Results of a calculation of work function and surface energy for films that contain sulfur

The table below lists the work function and surface energy of 7 films that contain sulfur, all of which were calculated with PBE in GPAW with local orbitals.

```
crystal        crystal structure    film  work function (eV)  surface energy (J/m²)
TiS2(001)                  Fd-3m   7.4 Å                5.70                    0.4
GaMo4S8(001)               F-43m  14.7 Å                5.16                    0.4
ReTeS(001)                 F-43m  15.2 Å                4.68                    0.6
CuS(001)                    Cmcm   5.5 Å                4.28                    0.7
Pb2SeS(11-20)               R-3m   6.5 Å                4.14                    0.6
TiS(11-20)               WC type   9.8 Å                3.65                    1.7
BaS2(100)                   Cmmm   6.5 Å                3.50                    0.9
```

Within the table, TiS2(001) has the largest work function, at 5.70 eV, while BaS2(100) has the smallest, at 3.50 eV. A general tendency emerges from the data, in that a smaller work function is usually found in crystals with a higher surface energy. One pair that departs from this trend is CuS(001) and Pb2SeS(11-20). Although the surface energy of CuS(001) is higher (0.7 J/m² compared with 0.6 J/m²), its work function of 4.28 eV is larger than the 4.14 eV found for Pb2SeS(11-20).